**Values of c-axis phonon-limited hole mobility at 300 K, bulk modulus, phonon-limited electron mobility at 300 K and elastic constant C13 obtained for crystals of space group R3m**

Using Quantum ESPRESSO with PBEsol, the c-axis phonon-limited hole mobility at 300 K, bulk modulus, phonon-limited electron mobility at 300 K and elastic constant C13 were computed for 9 crystals of space group R3m. The table below summarises the results. For the mobility, the bands were fitted to HSE06 in VASP, and the electron–phonon couplings come from a GGA in Quantum ESPRESSO.

```
crystal    c-axis phonon-limited hole mobility at 300 K (cm²/(V s))  bulk modulus (GPa)  electron mobility at 300 K (cm²/(V s))  C13 (GPa)
ScAl2InN4                                                     190.5                 223                                  150.13      94.56
ZnBeSe2                                                        60.3                  71                                  175.74      39.72
Sc2AlGaN4                                                     341.0                 225                                  279.94      95.94
AlInP2                                                         59.7                  76                                  301.67      42.51
BeCdSeS                                                        39.4                  66                                  391.39      44.63
CdZnS2                                                         20.1                  68                                  406.42      47.10
B2SbAs                                                       1229.3                 119                                  681.58      39.19
AlInAs2                                                        90.7                  63                                 1857.83      35.30
GaInN2                                                         34.2                 155                                 2590.74      88.75
```

The bulk modulus and the elastic constant C13 generally rose together: a higher bulk modulus mostly went with a higher elastic constant C13. Compared with BeCdSeS, B2SbAs had a higher bulk modulus, 119 GPa against 66 GPa, and yet a lower elastic constant C13, 39.19 GPa against 44.63 GPa, contrary to the tendency.